Calculated surface energy, ionisation energy and band gap for films that contain lithium

Calculated surface energy, ionisation energy and band gap of 16 films that contain lithium are collected in the table. All values were obtained with PBEsol in Quantum ESPRESSO.

```
crystal           crystal structure    film  surface energy (J/m²)  ionisation energy (eV)  band gap (eV)
Sr2LiReO6(100)                 I4/m  11.0 Å                   1.13                     5.6            0.7
Na3Li3I2Cl4(110)               P2/m  10.4 Å                   0.30                     5.8            3.3
Na3LiS4(11-20)                P-6m2   8.6 Å                   0.36                     4.1            1.3
Li2ZrN2(10-11)                P-3m1   5.0 Å                   1.40                     2.8            1.6
Li2TaNbO6(010)                 Amm2  13.1 Å                   0.19                     7.7            3.4
LiCl(001)                 rock salt  10.3 Å                   0.17                     7.1            5.9
Na2LiN3O6(010)                 Imm2   5.1 Å                   0.21                     5.0            2.4
LiGaS2(11-20)                  P3m1   7.6 Å                   0.29                     6.1            2.0
Li6SbAs(10-10)                 R-3m   6.5 Å                   0.71                     3.3            0.5
LiZnPS4(100)                    I-4  11.4 Å                   0.31                     6.3            2.6
Li3Al2GaO6(100)                C2/m   4.3 Å                   2.00                     4.6            2.3
LiAgTe(110)            half-Heusler   9.2 Å                   0.30                     4.4            1.2
Li4TaAlO6(010)                 Amm2  15.5 Å                   0.52                     5.1            3.2
LiLa2TaO6(010)               P2_1/c   8.6 Å                   1.10                     5.5            3.4
LiSnSb(100)                  Cmc2_1   8.5 Å                   0.41                     4.3            0.4
Li3AlGa2O6(010)                C2/m  13.0 Å                   1.73                     5.8            2.8
```

Crystals with a larger band gap tend to have a higher ionisation energy as well. The trend does not hold for Li4TaAlO6(010) and LiGaS2(11-20). Although the band gap of Li4TaAlO6(010) is larger (3.2 eV compared with 2.0 eV), its ionisation energy is lower, at 5.1 eV against 6.1 eV.